For 10 crystals of space group R3m that contain arsenic, we calculated the mean nearest-neighbour distance and density. The calculations used PBEsol and were carried out in SIESTA. The calculations did not produce the mean atomic mass. It follows from the formula of each crystal.

| crystal | mean nearest-neighbour distance (Å) | density (g/cm³) | mean atomic mass (u) |
|---|---|---|---|
| NiAgAsCl | 2.405 | 6.60 | 69.23 |
| GaIn3As4 | 2.584 | 5.40 | 89.23 |
| Ga3BAs4 | 2.320 | 5.19 | 64.96 |
| AlGa3InAs5 | 2.486 | 4.95 | 72.56 |
| AlInSbAs | 2.566 | 4.85 | 84.62 |
| AlIn3As2P2 | 2.534 | 4.70 | 72.90 |
| AlIn6As2P5 | 2.543 | 4.68 | 72.90 |
| AlFeAs2O6 | 1.876 | 4.54 | 32.87 |
| Al3B2As5 | 2.252 | 4.10 | 47.72 |
| GaAl3As4 | 2.473 | 4.01 | 56.29 |

- Look down the table, and a pattern appears. A larger mean nearest-neighbour distance generally goes with a higher mean atomic mass.
- The tendency does not hold for GaAl3As4 and NiAgAsCl. Of the two, GaAl3As4 has the larger mean nearest-neighbour distance, at 2.473 Å compared with 2.405 Å. But its mean atomic mass of 56.29 u is lower than the 69.23 u of NiAgAsCl.
- At the top of the mean nearest-neighbour distance scale sits GaIn3As4, with 2.584 Å. At the bottom sits AlFeAs2O6, with 1.876 Å.